**Computed mean nearest-neighbour distance and elastic constant C44, crystals of space group Pn-3m**

I ran MACE-MPA-0 calculations in MACE for 7 crystals of space group Pn-3m and collected their mean nearest-neighbour distance and elastic constant C44 in the table below.

<table>
<tr><th>crystal</th><th>mean nearest-neighbour distance (Å)</th><th>C44 (GPa)</th></tr>
<tr><td>Ag2O</td><td>2.093</td><td>4</td></tr>
<tr><td>Ni2Si3Ge</td><td>2.396</td><td>42</td></tr>
<tr><td>Ru2Si3Ge</td><td>2.486</td><td>21</td></tr>
<tr><td>Hg3P2</td><td>2.750</td><td>12</td></tr>
<tr><td>Pd2Si3Ge</td><td>2.553</td><td>0</td></tr>
<tr><td>Cu2O</td><td>1.858</td><td>7</td></tr>
<tr><td>Na2O</td><td>2.175</td><td>8</td></tr>
</table>

There is no clear tendency linking mean nearest-neighbour distance and elastic constant C44 among these entries. I get the largest mean nearest-neighbour distance for Hg3P2, at 2.750 Å, and the smallest mean nearest-neighbour distance for Cu2O, at 1.858 Å.